**Calculated elastic constant C33 and bulk modulus for crystals that contain antimony**

This file covers 10 crystals that contain antimony. Their elastic constant C33 and bulk modulus are results of calculations with SevenNet-l3i5 in SevenNet, not measured values.

| crystal | structure | C33 (GPa) | bulk modulus (GPa) |
|---|---|---|---|
| CoNiSbAs | P3m1 | 203.69 | 127.39 |
| Ba2GaSbO6 | P4/mmm | 153.50 | 119.66 |
| SrSb2O6 | P-31m | 97.87 | 89.38 |
| ScAlSb2 | P4/mmm | 107.36 | 53.44 |
| Al5Sb4As | R3m | 86.41 | 50.60 |
| Al2InSb2As | P3m1 | 84.19 | 49.55 |
| TiAlSb2 | P-4m2 | 70.67 | 47.90 |
| In2SbAs | P-4m2 | 58.48 | 41.30 |
| BaTiSb2 | I4/mmm | 57.70 | 39.78 |
| AlGa2Sb3 | I-4m2 | 48.22 | 31.52 |

In general, a higher elastic constant C33 is accompanied by a higher bulk modulus, with some exceptions. One case that departs from this is ScAlSb2, whose elastic constant C33 of 107.36 GPa exceeds the 97.87 GPa of SrSb2O6, while its bulk modulus of 53.44 GPa is lower than the 89.38 GPa of SrSb2O6. Of the crystals listed, CoNiSbAs has the highest elastic constant C33 (203.69 GPa) and AlGa2Sb3 the lowest (48.22 GPa).